Below are 15 crystals of two elements with their band gaps. We computed them with rSCAN, using GPAW. Geometries were taken from an earlier relaxation with r2SCAN+D3(BJ). The column with mean atomic mass needs no calculation. The formula fixes it.

| crystal | structure | mean atomic mass (u) | band gap (eV) |
|---|---|---|---|
| TiSe2 | CdI2 type | 69 | 0.000 |
| HgI | rock salt | 164 | 0.000 |
| HgI | zinc blende | 164 | 0.000 |
| TaSe2 | R-3m | 113 | 0.000 |
| SiS2 | Ibam | 31 | 3.091 |
| CdSe | NiAs type | 96 | 0.559 |
| CdSe | wurtzite | 96 | 1.075 |
| Te2C | Pa-3 | 89 | 1.435 |
| ZrS2 | CdI2 type | 52 | 1.147 |
| AlCl3 | C2/m | 33 | 5.773 |
| As2Te3 | C2/m | 107 | 0.289 |
| CdSe | P6_3/mmc | 96 | 0.656 |
| P2Te3 | C2/m | 89 | 0.000 |
| HgI | CsCl type | 164 | 0.000 |
| Bi2Se3 | R-3m | 131 | 0.587 |

Where the band gap is larger, the mean atomic mass is usually lower. Bi2Se3 and TiSe2 break the trend. With 0.587 eV, the band gap of Bi2Se3 is larger than the 0.000 eV of TiSe2. The mean atomic mass of Bi2Se3 is higher, though: 131 u against 69 u.